Results for point defects in crystals that contain germanium: calculated maximum atomic spin moment, change in volume per atom, distance to the site's neighbours and maximum gap near the Fermi level

The table below lists the maximum atomic spin moment, change in volume per atom, distance to the site's neighbours and maximum gap near the Fermi level of 8 point defects in crystals that contain germanium, calculated with PBEsol in VASP 6.6.1.

| crystal | crystal structure | defect | max. spin moment of an atom (μB) | change in volume (%) | mean distance to neighbours (Å) | max. gap near the Fermi level (eV) |
|---|---|---|---|---|---|---|
| GeC3O8 | C2 | 6.25% N | 0.50 | 0.0 | 1.45 | 3.574 |
| HfGeO4 | I4_1/a | Al-doped, cell of 24 atoms | 0.10 | -0.1 | 1.80 | 4.202 |
| GeO2 | P4_12_12 | 12.5% Ga | 0.16 | 1.7 | 1.83 | 3.269 |
| Si3Ge3N8 | R-3m | B-doped, cell of 28 atoms | 0.22 | -2.3 | 1.92 | 2.208 |
| Li2ZnGeO4 | Pc | 6.25% N | 0.53 | 0.7 | 1.98 | 1.964 |
| MgGeO3 | C2/m | 25% In | 0.34 | 4.7 | 2.02 | 2.413 |
| SiGeN2O | P2_1 | 8.33% S | 0.30 | 2.8 | 2.29 | 1.881 |
| GeCS4 | I-4 | Sb-doped, cell of 30 atoms | 0.12 | 2.6 | 2.55 | 0.727 |

Al-doped HfGeO4 shows the largest maximum gap near the Fermi level in the set, 4.202 eV, while the smallest maximum gap near the Fermi level, 0.727 eV, is found for Sb-doped GeCS4. Crystals with a larger distance to the site's neighbours tend to have a smaller maximum gap near the Fermi level, although the trend is not without exceptions. Al-doped HfGeO4 and GeC3O8 with 6.25% N go against this tendency. Al-doped HfGeO4 has the larger distance to the site's neighbours of the two (1.80 Å against 1.45 Å). Yet its maximum gap near the Fermi level is larger: 4.202 eV against 3.574 eV.